### Table of surface energy and work function for films that contain cadmium

The table lists the surface energy and work function of 6 films that contain cadmium, as calculated with LDA in GPAW.

```
crystal         crystal structure   film  surface energy (J/m²)  work function (eV)
Mg3Cd(111)             Cu3Au type  5.0 Å                   0.66               4.021
MnCdTe2(11-20)              P-3m1  8.1 Å                   0.38               5.048
LiCd(311)                   Fd-3m  7.8 Å                   0.95               3.767
Mg2CdO3(10-10)              P-3m1  5.3 Å                   2.51               2.990
CdSe(110)               rock salt  6.0 Å                   0.79               5.121
InCdAg(110)                  Fmmm  7.0 Å                   0.86               4.455
```

The largest work function in the table is found for CdSe(110) (5.121 eV), the smallest for Mg2CdO3(10-10) (2.990 eV). Crystals with a higher surface energy tend to have a smaller work function. An exception is CdSe(110): its surface energy is higher than that of Mg3Cd(111) (0.79 J/m² against 0.66 J/m²), yet its work function is larger (5.121 eV against 4.021 eV).